Crystals of four elements: minimum direct gap and volume per atom

Using GPAW with PBE, the minimum direct gap and volume per atom of 8 crystals of four elements were calculated, and they are listed in the following table. The column for mean atomic mass follows from the formula of each crystal and does not depend on the calculations. Volumes calculated with PBE are usually slightly larger than measured ones, which makes the densities slightly too low.

```
crystal             minimum direct gap (eV)  volume per atom (Å³)  mean atomic mass (u)
Ca2ScNbO6 (I4/m)                      3.232                 12.57                  31.4
Sc3CuTe2S3 (P-62m)                    1.242                 33.14                  61.1
CsRbLi4Cl6 (C2/m)                     5.201                 24.47                  38.2
TaAlGe2O6 (P4/mmm)                    1.314                 11.78                  44.9
Cs2LiInCl6 (Fm-3m)                    2.770                 28.67                  60.0
GaInTeS (Pm)                          1.137                 31.05                  86.1
LaIn2BO6 (R32)                        1.240                 13.11                  47.5
SrCaTi2O6 (Fm-3m)                     1.869                 12.01                  31.9
```

Crystals with a higher mean atomic mass mostly have a larger volume per atom as well. The tendency does not hold for TaAlGe2O6 and Ca2ScNbO6. Although the mean atomic mass of TaAlGe2O6 is higher (44.9 u against 31.4 u), its volume per atom is smaller (11.78 Å³ against 12.57 Å³). The volume per atom of Sc3CuTe2S3, 33.14 Å³, is the largest value in the table, and that of TaAlGe2O6, 11.78 Å³, is the smallest. On average, the volume per atom is 12.37 Å³ for the 4 crystals that contain oxygen and 29.33 Å³ for the rest.